# Calculated volume per atom, maximum atomic spin moment and formation energy of crystals that contain tin

Using PBE+U in VASP 6.6.1, we obtain the volume per atom, maximum atomic spin moment and formation energy of 17 crystals that contain tin. The table below lists the results. The calculations do not establish that all of these crystals can be made. Several of them exist only in theory.

\begin{tabular}{lrrr}
\hline
crystal & volume per atom (Å³) & max. spin moment of an atom (μB) & formation energy (eV/atom) \\
\hline
Li2Mn3SnO8 (Cc) & 10.79 & 3.85 & -2.11 \\
Zn3Fe8SnO16 (P-4m2) & 11.36 & 4.29 & -1.71 \\
Na2Mn3SnO8 (Cmc2\_1) & 11.99 & 3.90 & -1.94 \\
CaMn3Sn4O12 (Im-3) & 12.38 & 4.62 & -2.16 \\
BaMn3Sn4O12 (Im-3) & 12.72 & 4.63 & -2.17 \\
CaNiSnO4 (Pnma) & 13.48 & 1.77 & -2.20 \\
NiSn3O2F10 (C2/m) & 13.60 & 1.87 & -2.52 \\
MnSnAs2O8 (C2/c) & 14.26 & 3.13 & -1.68 \\
V4SnPb5O15 (Cm) & 14.78 & 1.04 & -2.05 \\
GdCu9Sn4 (I4/mcm) & 16.66 & 6.95 & -0.12 \\
Cr2SnO4 (Ama2) & 16.79 & 2.98 & -1.75 \\
Rb2Mn3SnO9 (P6\_3/m) & 16.92 & 3.15 & -1.77 \\
Ba2CrSn2O8 (P4bm) & 18.46 & 2.22 & -2.30 \\
Eu3Fe2Sn3 (Cmcm) & 26.82 & 6.73 & -0.26 \\
Eu3Au4Sn4 (I-43m) & 28.73 & 6.76 & -0.52 \\
Na4GdSn6 (P6\_3/mmc) & 28.92 & 7.04 & -0.32 \\
GdSn3Pb2 (P-42\_1m) & 42.30 & 7.05 & 0.23 \\
\hline
\end{tabular}

The maximum atomic spin moment is largest for GdSn3Pb2, at 7.05 μB, and smallest for V4SnPb5O15, at 1.04 μB. On the whole, the maximum atomic spin moment rises with the formation energy, with some exceptions. MnSnAs2O8 and BaMn3Sn4O12 go against this tendency: MnSnAs2O8 has the higher formation energy (-1.68 eV/atom against -2.17 eV/atom), yet its maximum atomic spin moment is smaller (3.13 μB against 4.63 μB). The mean maximum atomic spin moment is 3.12 μB among the 12 crystals that contain oxygen and 6.91 μB among the others. Although CaMn3Sn4O12 and CaNiSnO4 share almost the same formation energy (-2.16 eV/atom and -2.20 eV/atom), their maximum atomic spin moment is clearly different, 4.62 μB and 1.77 μB.